Elastic constant C12 and shear modulus of crystals that contain zinc

Here are calculated values for 9 crystals that contain zinc, covering elastic constant C12 and shear modulus, obtained with PET-OMAD-S using UPET.

```
crystal,structure,C12 (GPa),shear modulus (GPa)
Li6MgZn,P4/mmm,3.7,8
Li3Zn,Fm-3m,23.8,9
ZnPb2Te3,P-3m1,41.6,12
ZnCdAsCl,R3m,42.7,12
ZnCd3Te4,P3m1,33.5,15
ZrZnCu2,Heusler,114.0,34
Zn3BeS4,P3m1,56.8,37
Zn2WGeO6,R3,88.3,43
Sc2ZnCuSi4,P-4m2,79.2,66
```

The shear modulus is highest for Sc2ZnCuSi4, at 66 GPa, and lowest for Li6MgZn, at 8 GPa. As a rough rule in this table, the shear modulus is higher for crystals whose elastic constant C12 is higher, although not every pair follows it. This does not hold for ZrZnCu2 and Sc2ZnCuSi4: the elastic constant C12 of ZrZnCu2 is higher (114.0 GPa compared with 79.2 GPa), but its shear modulus is lower, 34 GPa against 66 GPa.